We look at 10 crystals that contain indium in this table. The density and volume per atom were calculated with RPBE, using SIESTA. The column for mean atomic mass needs no calculation. The formula gives it directly.

```
crystal      structure  density (g/cm³)  volume per atom (Å³)  mean atomic mass (u)
Ga3InSb4         P-43m              5.1                33.240                 101.4
Ga6InSb7           R3m              5.0                32.582                  99.0
InAs       zinc blende              5.1                31.178                  94.9
In3As2P           P3m1              4.9                29.885                  87.5
In2AsP           P-4m2              4.8                29.292                  83.9
InCd3As2P        P-6m2              5.5                27.175                  90.4
In7Au4Bi          Amm2              9.4                26.554                 150.0
InBP2              R3m              4.1                19.212                  46.9
Sc2InN3           Immm              5.5                12.345                  41.1
GaInO3             R32              6.4                12.146                  46.5
```

Ga3InSb4 has the largest volume per atom in the table, at 33.240 Å³. GaInO3 has the smallest volume per atom, at 12.146 Å³. In most cases a larger volume per atom goes with a higher mean atomic mass. The tendency does not always hold. For InAs the volume per atom is 31.178 Å³, for In7Au4Bi it is 26.554 Å³. The mean atomic mass of InAs is 94.9 u, which is lower than the 150.0 u of In7Au4Bi.